Crystals of four elements: calculated maximum zone-centre phonon frequency without LO shift, volume per atom and density

Here we present maximum zone-centre phonon frequency without LO shift, volume per atom and density for 15 crystals of four elements, all calculated with SevenNet-l3i5 in SevenNet.

```
crystal	structure	max. phonon at Γ, no LO shift (cm⁻¹)	volume per atom (Å³)	density (g/cm³)
Cs2TiI3Br3	R3m	217	42.030	4.101
InCuPtSn	F-43m	128	18.421	11.091
KLuIrO4	I4mm	667	13.282	8.399
CaRuTeO2	P4/mmm	423	18.264	5.469
Mg2ZnCdSe4	C2/m	226	21.321	5.279
Li2SnTeO6	R3	726	10.775	5.489
Li2TaNbO6	Fm-3m	948	12.547	5.078
Ta2WCN2	P3m1	621	10.794	15.019
Zr2GePbO6	P4/mmm	791	14.581	6.358
CrFeCu2Sb2	P4mm	218	16.301	8.123
Li3VTe3S	R3m	471	29.850	3.384
ZrHfGe2O8	Pmm2	702	10.367	7.248
TaReSb2O8	I-4	939	13.010	7.856
TiTa2CN2	Cm	724	11.471	10.852
Lu2CdSiO6	R-3	701	11.889	8.190
```

Crystals with a larger volume per atom tend to have a lower maximum zone-centre phonon frequency without LO shift. Zr2GePbO6 and Ta2WCN2 go against this trend: Zr2GePbO6 has the larger volume per atom of the two (14.581 Å³ against 10.794 Å³), yet its maximum zone-centre phonon frequency without LO shift is higher (791 cm⁻¹ against 621 cm⁻¹). Likewise, Li2TaNbO6 combines a larger volume per atom than ZrHfGe2O8 (12.547 Å³ compared with 10.367 Å³) with a maximum zone-centre phonon frequency without LO shift that is higher (948 cm⁻¹ compared with 702 cm⁻¹). The mean maximum zone-centre phonon frequency without LO shift comes to 737 cm⁻¹ across the 8 crystals that contain oxygen, and to 372 cm⁻¹ across the others. At the two ends of the maximum zone-centre phonon frequency without LO shift range sit Li2TaNbO6, with 948 cm⁻¹, and InCuPtSn, with 128 cm⁻¹.